Below are the longitudinal speed of sound and maximum zone-centre phonon frequency without LO shift of 12 crystals of space group C2. All values were calculated with SevenNet-l3i5, using SevenNet 0.13.0.

| crystal | longitudinal speed of sound (km/s) | max. phonon at Γ, no LO shift (cm⁻¹) |
|---|---|---|
| Lu2TaNbO8 | 5.273 | 789.9 |
| LiAl4Cu3O8 | 5.977 | 780.9 |
| B3AsO6 | 5.641 | 1407.8 |
| YAlSi2O7 | 8.041 | 960.0 |
| SiSn3O8 | 5.505 | 861.7 |
| LaYNb2O8 | 5.449 | 773.1 |
| In2CdTe2Se2 | 2.669 | 180.7 |
| La2TaNbO8 | 5.095 | 773.0 |
| Ga3In2As5 | 4.147 | 219.9 |
| B3SbO6 | 5.042 | 1402.4 |
| In4SeS5 | 4.294 | 306.3 |
| HfSn3Se2S6 | 3.422 | 299.0 |

The maximum zone-centre phonon frequency without LO shift ranges from 180.7 cm⁻¹ for In2CdTe2Se2 to 1407.8 cm⁻¹ for B3AsO6. The maximum zone-centre phonon frequency without LO shift and the longitudinal speed of sound tend to rise together. B3SbO6 and LiAl4Cu3O8 run against this tendency. B3SbO6 has the higher maximum zone-centre phonon frequency without LO shift, 1402.4 cm⁻¹ against 780.9 cm⁻¹, but its longitudinal speed of sound, 5.042 km/s, is lower than the 5.977 km/s of LiAl4Cu3O8. Of the crystals in the table, 8 contain oxygen. Their mean maximum zone-centre phonon frequency without LO shift is 968.6 cm⁻¹, against 251.5 cm⁻¹ for the remaining ones.